Calculated formation energy and density of crystals that contain silver

This page collects formation energy and density for 10 crystals that contain silver. All values come from PET-OMat-S calculations in UPET.

| crystal | structure | formation energy (eV/atom) | density (g/cm³) |
|---|---|---|---|
| SrAg2Te2 | P-3m1 | −0.7496 | 6.21 |
| GaAgTeS | Aem2 | −0.3439 | 5.21 |
| AgInTe2 | P-4m2 | −0.2950 | 5.66 |
| Ag2SnPbSe4 | I-4 | −0.2840 | 5.67 |
| Ag4Sb4Se7S | R3m | −0.1724 | 6.54 |
| LiZn3Ag4 | Im-3m | −0.1330 | 8.24 |
| Al2CuAg2 | C2/m | −0.0695 | 7.11 |
| Al2Cu3Ag3 | R-3m | −0.0565 | 7.99 |
| CdCuAg | Cmcm | 0.0472 | 9.04 |
| AgMo | CsCl type | 0.9657 | 10.17 |

- At the top of the range for density stands AgMo with 10.17 g/cm³. At the bottom stands GaAgTeS with 5.21 g/cm³.
- Crystals with a higher density mostly have a higher formation energy as well.
- Compare SrAg2Te2 with AgInTe2: SrAg2Te2 has the higher density, 6.21 g/cm³ against 5.66 g/cm³, while its formation energy of −0.7496 eV/atom is lower than the −0.2950 eV/atom of AgInTe2.
- For the 3 crystals that contain tellurium, the mean density is 5.69 g/cm³. For all others it is 7.82 g/cm³.